Computed effective hole mass and effective electron mass for crystals of space group Pmc2_1

We calculated the effective hole mass and effective electron mass of 7 crystals of space group Pmc2_1 with LDA as implemented in Quantum ESPRESSO, and the table that follows reports the values obtained.

```
crystal	hole mass (mₑ)	electron mass (mₑ)
MgZnSe2	0.4	0.14
AlInP2	0.3	0.30
GaAlP2	0.3	0.31
NaGe3P3	0.6	0.37
LiGe3P3	0.4	0.38
CsGe3P3	1.0	0.45
ZrHfPb2S6	0.6	0.66
```

The effective electron mass and the effective hole mass broadly rise together: crystals whose effective electron mass is larger usually also have a larger effective hole mass. An exception to the trend appears when GaAlP2 is compared with MgZnSe2. The effective electron mass of GaAlP2, 0.31 mₑ, is larger than that of MgZnSe2, 0.14 mₑ, and still its effective hole mass is smaller, 0.3 mₑ against 0.4 mₑ. The calculated effective electron mass reaches its largest value for ZrHfPb2S6, namely 0.66 mₑ, and its smallest for MgZnSe2, namely 0.14 mₑ.